### Minimum optical phonon frequency and longitudinal speed of sound of crystals of space group P4/mmm that contain oxygen

Calculations with MACE-MPA-0 in MACE 0.3.16 gave the minimum optical phonon frequency and longitudinal speed of sound of the 10 crystals of space group P4/mmm that contain oxygen listed here.

```
crystal     min. optical phonon at Γ (cm⁻¹)  longitudinal speed of sound (km/s)
BaSnSO2                              -141.6                                4.86
Ba2NbPbO6                            -237.8                                5.19
SmTiSO2                              -192.9                                6.08
HfWO4                                 -38.3                                6.10
CaZrSeO2                             -203.7                                6.21
Ba2Zr3PbO9                            -94.2                                6.31
KLaSn2O6                               48.6                                6.46
Sr3Hf2NbO9                            -38.4                                6.47
YTiSO2                               -252.6                                6.57
NaNb2FeO6                            -168.6                                7.85
```

No clear relation between longitudinal speed of sound and minimum optical phonon frequency was seen in this table. At 48.6 cm⁻¹, KLaSn2O6 showed the highest minimum optical phonon frequency of the table. YTiSO2 showed the lowest minimum optical phonon frequency, at -252.6 cm⁻¹. The mean minimum optical phonon frequency was -195.7 cm⁻¹ for the 3 crystals that contain sulfur, and -104.6 cm⁻¹ for the rest. A similar longitudinal speed of sound did not mean a similar minimum optical phonon frequency: Sr3Hf2NbO9 and YTiSO2 had 6.47 km/s and 6.57 km/s, yet -38.4 cm⁻¹ and -252.6 cm⁻¹.

A negative value in the phonon table stood for an imaginary frequency. This was read as a sign that the structure was not stable in the given form.